**Calculated effective hole mass and effective electron mass of crystals of space group Imm2**

The table lists the effective hole mass and effective electron mass of 10 crystals of space group Imm2, calculated with r2SCAN in VASP. The mean atomic mass listed in the table is obtained from the formula and does not depend on the calculations.

```
crystal      mean atomic mass (u)  hole mass (mₑ)  electron mass (mₑ)
YSc2Ga2N5                      39           0.442                0.36
SrSi6N8                        25           1.506                1.64
Si4SnC5                        29           0.577                0.29
Ge2N2O                         38           1.369                0.33
Si3GeSn2                       66           0.119                0.18
Li2GeSe3                       54           0.936                0.36
Sc3AlInN5                      35           0.492                0.37
Zn5Hg2Te6Se                   112           0.365                0.08
Ga3In2As5                      81           0.076                0.03
MgCdHgTe3                     120           0.228                0.10
```

A larger effective electron mass is, for most entries, accompanied by a lower mean atomic mass. Compared with Si4SnC5, YSc2Ga2N5 combines a larger effective electron mass (0.36 mₑ versus 0.29 mₑ) with a higher mean atomic mass (39 u versus 29 u), contrary to the tendency stated above.